## Formation energy, density and Debye temperature for a set of crystals that contain iron

Below are 18 crystals that contain iron with their formation energy, density and Debye temperature, all computed with MACE-MPA-0 using MACE.

| crystal | structure | formation energy (eV/atom) | density (g/cm³) | elastic Debye temperature (K) |
|---|---|---|---|---|
| MnFe3Co2 | P-3m1 | 0.028 | 8.19 | 476 |
| Fe8CN | Fm-3m | 0.021 | 7.32 | 549 |
| MgHf2CdFe4Re4 | P1 | -0.022 | 12.99 | 304 |
| Fe5Pt2Os | Cmmm | -0.010 | 13.46 | 344 |
| Sc3Hf3FeTe2 | Amm2 | -0.541 | 8.44 | 249 |
| Ta4Fe4Bi3Sb | P-43m | 0.164 | 13.28 | 246 |
| Nb2FePt3 | R-3m | -0.333 | 14.30 | 360 |
| HfFeNi | P-4m2 | -0.402 | 11.54 | 340 |
| Fe3Ni5 | Pm | -0.010 | 8.43 | 446 |
| TaFe3 | Fm-3m | -0.082 | 11.13 | 371 |
| FeCo4 | I4/mmm | 0.029 | 8.63 | 426 |
| TiFe2Pd | P4mm | -0.232 | 8.05 | 350 |
| InFe2Co4Si | R-3m | -0.137 | 8.35 | 449 |
| LiGa4Fe6 | R-3m | -0.152 | 7.01 | 374 |
| Fe3Ni4Pt | I4/mmm | -0.102 | 10.33 | 444 |
| Cr2Fe2C | P4/mmm | 0.117 | 7.11 | 584 |
| Fe2CoNi2 | Imm2 | -0.017 | 8.43 | 444 |
| Fe3CoNi5Pd3 | Pmm2 | -0.040 | 9.30 | 441 |

Crystals with a higher density tend to have a lower Debye temperature. An exception: Fe3Ni4Pt has a higher density than TiFe2Pd (10.33 g/cm³ against 8.05 g/cm³), yet its Debye temperature is higher (444 K against 350 K). Averaged over the 3 crystals that contain hafnium, the Debye temperature is 298 K, against 420 K for the rest.